## Gap between filled and empty levels, maximum shift of a host atom and outward shift of the neighbours for point defects in crystals that contain silicon

Calculated gap between filled and empty levels, maximum shift of a host atom and outward shift of the neighbours of 10 point defects in crystals that contain silicon are given below. Method: PBEsol. Program: VASP.

| crystal | crystal structure | defect | gap between filled and empty levels (eV) | max. shift of a host atom (Å) | mean outward shift of neighbours (Å) |
|---|---|---|---|---|---|
| MgZnSiO4 | I2_12_12_1 | Zn vacancy, cell of 27 atoms | 0.0 | 0.4 | 0.17 |
| Si2GeN4 | Pm | Si vacancy (site 4 of 4), cell of 27 atoms | 0.0 | 0.2 | 0.16 |
| Si3GeSn2 | Cm | Sn-on-Si antisite (site 4 of 6), cell of 24 atoms | 0.0 | 0.2 | 0.15 |
| Si5C3 | P-43m | C vacancy, cell of 31 atoms | 0.0 | 0.4 | 0.05 |
| SiC | P3m1 | C vacancy (site 5 of 5), cell of 39 atoms | 0.2 | 0.0 | 0.03 |
| Mg2SiGeO6 | Cm | Mg vacancy (4-fold site), cell of 29 atoms | 0.5 | 0.7 | -0.21 |
| Si7Sn | Cm | Si vacancy (site 1 of 7), cell of 31 atoms | 0.0 | 0.8 | -0.32 |
| SiGeSn2O8 | C2 | Si-on-Sn antisite, cell of 24 atoms | 2.9 | 0.4 | -0.32 |
| Si11Ge3 | R3m | Ge vacancy (next to 4 Ge), cell of 41 atoms | 0.0 | 0.5 | -0.41 |
| MgSiP2 | I-42d | Si vacancy, cell of 31 atoms | 1.0 | 1.4 | -0.50 |

As a tendency, outward shift of the neighbours is smaller in crystals whose maximum shift of a host atom is larger. One exception: the Zn vacancy in MgZnSiO4, with maximum shift of a host atom 0.4 Å, has an outward shift of the neighbours of 0.17 Å, while the C vacancy in SiC, with maximum shift of a host atom 0.0 Å, has 0.03 Å. So the Zn vacancy in MgZnSiO4 has the larger maximum shift of a host atom but its outward shift of the neighbours is larger. Outward shift of the neighbours ranges from -0.50 Å for the Si vacancy in MgSiP2 to 0.17 Å for the Zn vacancy in MgZnSiO4.